Below are the electron affinity, minimum direct gap and ionisation energy of 13 films with (10-10) faces. We calculated them with HSE06, using VASP. The calculations used structures already relaxed with a different method, PBEsol.

| crystal | crystal structure | film | electron affinity (eV) | minimum direct gap (eV) | ionisation energy (eV) |
|---|---|---|---|---|---|
| InP(10-10) | wurtzite | 10.8 Å | 3.7 | 1.80 | 5.53 |
| Cd3Se2S(10-10) | – | 11 Å, S at the surface | 4.2 | 2.24 | 6.41 |
| HgTe(10-10) | wurtzite | 12.0 Å | 4.3 | 0.99 | 5.25 |
| ScGaO3(10-10) | P6_3/mmc | 11.4 Å | 3.2 | 3.15 | 5.83 |
| Pb6SeS5(10-10) | P-3m1 | 10.9 Å | 3.9 | 1.28 | 5.13 |
| CdSe(10-10) | wurtzite | 11.2 Å | 4.1 | 2.07 | 6.22 |
| SnPb2Te2Se(10-10) | P-3m1 | 15.4 Å | 3.8 | 0.76 | 4.58 |
| Mg2ZnO3(10-10) | P-3m1 | 10.4 Å | 3.7 | 1.19 | 4.90 |
| Zn3Te2Se(10-10) | – | 11 Å, Se at the surface | 3.4 | 2.52 | 5.93 |
| ZnTe(10-10) | – | 11 Å, Te at the surface | 3.1 | 2.58 | 5.63 |
| SnC(10-10) | wurtzite | 15.4 Å, H-capped | 2.5 | 2.46 | 4.93 |
| GaSb(10-10) | wurtzite | 14.9 Å | 3.8 | 1.28 | 4.78 |
| Cd3TeSe2(10-10) | – | 11 Å, Te at the surface | 4.0 | 1.58 | 5.53 |

Compare the ionisation energy with the minimum direct gap. In most cases the crystal whose ionisation energy is higher also has the larger minimum direct gap. Compare Cd3TeSe2(10-10) and SnC(10-10). Cd3TeSe2(10-10) has the higher ionisation energy, 5.53 eV against 4.93 eV. But its minimum direct gap, 1.58 eV, is smaller than the 2.46 eV of SnC(10-10).

Mg2ZnO3(10-10) has an ionisation energy of 4.90 eV, and SnC(10-10) one of 4.93 eV. That is nearly the same. Yet the minimum direct gap is 1.19 eV for Mg2ZnO3(10-10) and 2.46 eV for SnC(10-10). The largest minimum direct gap belongs to ScGaO3(10-10), with 3.15 eV. The smallest minimum direct gap belongs to SnPb2Te2Se(10-10), with 0.76 eV.